# Density and volume per atom of crystals of space group P4/mmm

The table below gives density and volume per atom for 11 crystals of space group P4/mmm, calculated with PET-OMat-S using UPET.

\begin{tabular}{lrr}
\hline
crystal & density (g/cm³) & volume per atom (Å³) \\
\hline
Ta2PC & 12.1 & 13.9 \\
AuAs3 & 8.6 & 20.3 \\
HfSiO4 & 7.8 & 9.6 \\
La2TiBiO6 & 6.9 & 15.2 \\
CoNiSi2Ge2 & 6.2 & 14.1 \\
CaZr2PbO6 & 6.1 & 14.4 \\
LaYV2O6 & 5.8 & 12.1 \\
Li5MoAs2N & 4.0 & 13.5 \\
Ca2TeSe & 4.0 & 29.8 \\
K2SnPbBr6 & 3.5 & 41.4 \\
NaLiH2 & 1.2 & 11.3 \\
\hline
\end{tabular}

The density ranges from 1.2 g/cm³ for NaLiH2 to 12.1 g/cm³ for Ta2PC. Knowing the density of a crystal in this table tells you little about its volume per atom. Keep in mind that density equals mean atomic mass over volume per atom. If the mass is given in u and the volume in Å³, the factor 1.6605 converts the ratio to g/cm³.